# Calculated minimum direct gap, lattice parameter a, formation energy and density for crystals of space group R-3

The table below lists the minimum direct gap, lattice parameter a, formation energy and density of 8 crystals of space group R-3, calculated with vdW-DF-cx in SIESTA.

| crystal | minimum direct gap (eV) | a (Å) | formation energy (eV/atom) | density (g/cm³) |
|---|---|---|---|---|
| LiBiO3 | 1.019 | 5.537 | -1.248 | 6.910 |
| LiNbCl6 | 2.052 | 6.117 | -1.679 | 2.855 |
| SiSn3O8 | 0.822 | 6.985 | -1.810 | 6.774 |
| TaSn2BiO6 | 2.054 | 6.185 | -1.973 | 8.204 |
| TaPb2BiO6 | 1.955 | 6.128 | -1.998 | 9.893 |
| Sr2TaBiO6 | 2.416 | 6.031 | -2.880 | 7.388 |
| La2AlInO6 | 4.084 | 5.680 | -3.186 | 6.829 |
| La2ScAlO6 | 4.307 | 5.569 | -3.785 | 6.168 |

A larger minimum direct gap mostly goes together with a lower formation energy in this table. Exceptions exist, such as LiBiO3 compared with SiSn3O8. The minimum direct gap of LiBiO3 (1.019 eV) is larger than that of SiSn3O8 (0.822 eV), but its formation energy (-1.248 eV/atom) is higher than -1.810 eV/atom. The largest minimum direct gap in the table is found for La2ScAlO6 (4.307 eV), and the smallest minimum direct gap for SiSn3O8 (0.822 eV).

It cannot be concluded from such calculations that every one of these crystals can be synthesised. Some are known only as hypothetical structures.